Listed below are 10 crystals that contain calcium together with their density of states near the Fermi level and Fermi velocity, each obtained from an r2SCAN calculation in VASP 6.6.1. The crystal structures were relaxed beforehand with PBEsol, a different method from the one used for the values here.

| crystal | DOS within 0.2 eV of the Fermi level (states/eV per atom) | mean Fermi velocity (×10⁵ m/s) |
|---|---|---|
| CaPtO2 (R-3m) | 1.56 | 1.76 |
| Ca2P (R-3m) | 0.50 | 3.52 |
| CaFeO2 (P4/mmm) | 0.32 | 3.94 |
| Ca2AgPb (Amm2) | 0.38 | 4.86 |
| Ca2GaSn (Amm2) | 0.27 | 4.95 |
| Ca2GaPb (Amm2) | 0.27 | 4.97 |
| CaLaCd2 (Heusler) | 0.63 | 5.11 |
| Ca2N (R-3m) | 0.27 | 5.13 |
| CaSi2 (CdI2 type) | 0.17 | 6.67 |
| CaO3 (Pmm2) | 0.20 | 8.16 |

On balance, a higher Fermi velocity goes with a lower density of states near the Fermi level in this set. CaLaCd2 and CaFeO2 illustrate an exception: the Fermi velocity of CaLaCd2 (5.11 ×10⁵ m/s) is higher than that of CaFeO2 (3.94 ×10⁵ m/s), but the density of states near the Fermi level of CaLaCd2 (0.63 states/eV per atom) is higher than that of CaFeO2 (0.32 states/eV per atom).